I ran LDA calculations in PySCF 2.15.1 for 8 crystals that contain oxygen, and the table gives the maximum atomic spin moments that came out of them. The geometries were fixed in advance by a relaxation with PBE, and these calculations used them as they were. The mean atomic mass is not a result of the calculations. It follows from the formula.

| crystal | mean atomic mass (u) | max. spin moment of an atom (μB) |
|---|---|---|
| GdBi2BrO4 (P4/mmm) | 89.9 | 6.963 |
| NdBi2BrO4 (P4/mmm) | 88.3 | 3.138 |
| EuO (rock salt) | 84.0 | 7.104 |
| LaGdO3 (P3m1) | 68.8 | 6.982 |
| CoAgO2 (P4/mmm) | 49.7 | 2.648 |
| ScMn2BiO6 (R3) | 46.0 | 4.277 |
| PrH3O3 (P6_3/m) | 27.4 | 2.080 |
| CeH3O3 (P6_3/m) | 27.3 | 1.036 |

- On the whole, the maximum atomic spin moment is larger where the mean atomic mass is higher, though not in every case.
- The tendency does not hold for GdBi2BrO4 and EuO. The mean atomic mass of GdBi2BrO4 is 89.9 u and that of EuO is 84.0 u, but the maximum atomic spin moment of GdBi2BrO4, 6.963 μB, is smaller than the 7.104 μB of EuO.
- A similar mean atomic mass does not guarantee a similar maximum atomic spin moment. GdBi2BrO4 has 89.9 u and NdBi2BrO4 has 88.3 u, but their maximum atomic spin moments are 6.963 μB and 3.138 μB.
- The maximum atomic spin moment ranges from 1.036 μB for CeH3O3 to 7.104 μB for EuO.

Not all of these crystals are known to be makeable, and calculations of this kind cannot settle that. Some exist only on paper.